**Computed maximum atomic spin moment, mean nearest-neighbour distance, surface energy and work function for a set of films with (001) faces**

The table lists the maximum atomic spin moment, mean nearest-neighbour distance, surface energy and work function of 6 films with (001) faces, all calculated with PBEsol in the unnamed code.

```
crystal         crystal structure    film  max. spin moment of an atom (μB)  mean nearest-neighbour distance (Å)  surface energy (J/m²)  work function (eV)
AlCo(001)                    C2/m  15.5 Å                             0.504                                2.445                  2.178               4.448
Ni2Pt(001)                   Immm  15.5 Å                             0.827                                2.507                  2.354               4.665
CoRu(001)                    Cmcm   7.8 Å                             1.331                                2.388                  3.111               5.154
HfVSe4(001)                P2_1/c  11.9 Å                             1.337                                2.428                  0.665               5.101
CoCu3(001)                   Cmcm   3.5 Å                             1.647                                2.369                  2.105               4.819
VCr2As2I2(001)               C2/m  12.2 Å                             2.949                                2.550                  0.102               3.997
```

- The mean nearest-neighbour distance ranges from 2.369 Å for CoCu3(001) to 2.550 Å for VCr2As2I2(001).
- The mean nearest-neighbour distance and the work function tend to move in opposite directions: a larger mean nearest-neighbour distance usually comes with a smaller work function.
- Compare Ni2Pt(001) with AlCo(001): a larger mean nearest-neighbour distance for Ni2Pt(001) (2.507 Å against 2.445 Å) comes with a larger work function (4.665 eV against 4.448 eV).